Results for films that contain chlorine: electron affinity, ionisation energy and minimum direct gap

For 17 films that contain chlorine, the electron affinity, ionisation energy and minimum direct gap come from calculations with HSE06@PBE in GPAW 26.7.0. The table collects them. These calculations start from structures relaxed with a different method, r2SCAN.

```
crystal         crystal structure                               film  electron affinity (eV)  ionisation energy (eV)  minimum direct gap (eV)
LiCl(110)               rock salt                              7.2 Å                   1.408                    7.80                      6.4
Si2Ge2Cl(0001)                  –  13 Å, H-capped, Cl at the surface                   5.109                    6.23                      1.3
NaCl(001)               rock salt                              5.6 Å                   1.463                    7.86                      6.4
CsGeCl3(11-20)                R3m                             11.6 Å                   2.600                    6.23                      3.6
Rb2ICl(110)                P4/mmm                             11.7 Å                   1.430                    5.87                      4.5
SrCl2(110)               fluorite                             22.0 Å                   1.276                    7.15                      5.9
BaCSNCl(010)               P2_1/m                              4.6 Å                   1.812                    7.17                      5.4
CsTlICl(110)                 P4mm                             13.7 Å                   1.742                    5.43                      3.7
KCl(110)                rock salt                              6.6 Å                   1.290                    6.66                      5.4
BaCl2(111)               fluorite                              4.2 Å                   1.671                    8.02                      6.5
LaCl3(0001)                P6_3/m                              4.4 Å                   2.021                    9.25                      7.3
RbCl(001)               rock salt                             10.0 Å                   1.032                    7.02                      6.0
YTeCl(11-20)               P6_3mc                              8.5 Å                   3.013                    5.79                      2.9
K5Br2Cl3(100)                C2/m                             13.3 Å                   2.233                    7.32                      5.1
KClO3(010)                 P2_1/m                             16.8 Å                   0.863                    7.79                      7.0
AgCl(001)               rock salt                              8.2 Å                   4.049                    6.61                      4.1
InCl(001)                    Cmcm                              9.0 Å                   3.125                    5.64                      2.7
```

The electron affinity ranges from 0.863 eV for KClO3(010) to 5.109 eV for Si2Ge2Cl(0001). The electron affinity and the minimum direct gap tend to move in opposite directions. A larger electron affinity usually comes with a smaller minimum direct gap. LaCl3(0001) and KCl(110) break the tendency. With 2.021 eV, LaCl3(0001) has a larger electron affinity than KCl(110), which has 1.290 eV. Yet the minimum direct gap of LaCl3(0001), 7.3 eV, is larger than that of KCl(110), 5.4 eV. Likewise, BaCl2(111) and SrCl2(110) run against the tendency. For BaCl2(111), the electron affinity is 1.671 eV and the minimum direct gap is 6.5 eV. For SrCl2(110), the values are 1.276 eV and 5.9 eV. So BaCl2(111) has the larger electron affinity but the larger minimum direct gap.